For this exercise we calculated the change in volume per atom and maximum atomic spin moment of 18 nickel-doped crystals with r2SCAN, using the unnamed code, and collected the results in the table.

| crystal | crystal structure | defect | change in volume (%) | max. spin moment of an atom (μB) |
|---|---|---|---|---|
| CaF2 | fluorite | Ni-doped, cell of 24 atoms | -3.2 | 1.8 |
| Cu2ZnSnSe4 | I-4 | Ni-doped, cell of 40 atoms | -2.2 | 1.3 |
| MnSe | rock salt | Ni-doped, cell of 28 atoms | -1.4 | 4.4 |
| MnPd | CsCl type | Ni-doped, cell of 32 atoms | -1.0 | 4.3 |
| Fe2As | P4/nmm | Ni-doped, cell of 24 atoms | -0.9 | 3.0 |
| MgSe | zinc blende | Ni-doped, cell of 54 atoms | -0.8 | 1.4 |
| ZnS | P6_3mc | Ni-doped, cell of 32 atoms | -0.7 | 1.4 |
| PbSe | rock salt | Ni-doped, cell of 32 atoms | -0.6 | 1.4 |
| PbTe | rock salt | Ni-doped, cell of 32 atoms | -0.5 | 1.3 |
| Fe2Co3Ge | P-3m1 | Ni-doped, cell of 36 atoms | -0.2 | 3.2 |
| InCuSe2 | I-42d | Ni-doped, cell of 32 atoms | -0.2 | 0.8 |
| Zn2CdO3 | Cmc2_1 | Ni-doped, cell of 24 atoms | -0.2 | 1.6 |
| MgO | rock salt | Ni-doped, cell of 54 atoms | -0.1 | 1.7 |
| GeO2 | P3_121 | Ni-doped, cell of 27 atoms | 0.2 | 2.1 |
| MnGaCo2 | Heusler | Ni-doped, cell of 32 atoms | 0.3 | 3.1 |
| MnCo2Ge | Heusler | Ni-doped, cell of 32 atoms | 0.5 | 3.3 |
| CuPN2 | I-42d | Ni-doped, cell of 32 atoms | 2.0 | 1.6 |
| Fe | hcp | Ni-doped, cell of 36 atoms | 22.4 | 2.9 |

No crystal in the table exceeds Ni-doped Fe in change in volume per atom (22.4 %), and none falls below Ni-doped CaF2 (-3.2 %). Sorting the crystals by maximum atomic spin moment does not bring any order into the change in volume per atom. If we take only the 3 crystals that contain iron, we find a mean change in volume per atom of 7.1 %, compared with -0.5 % for all others.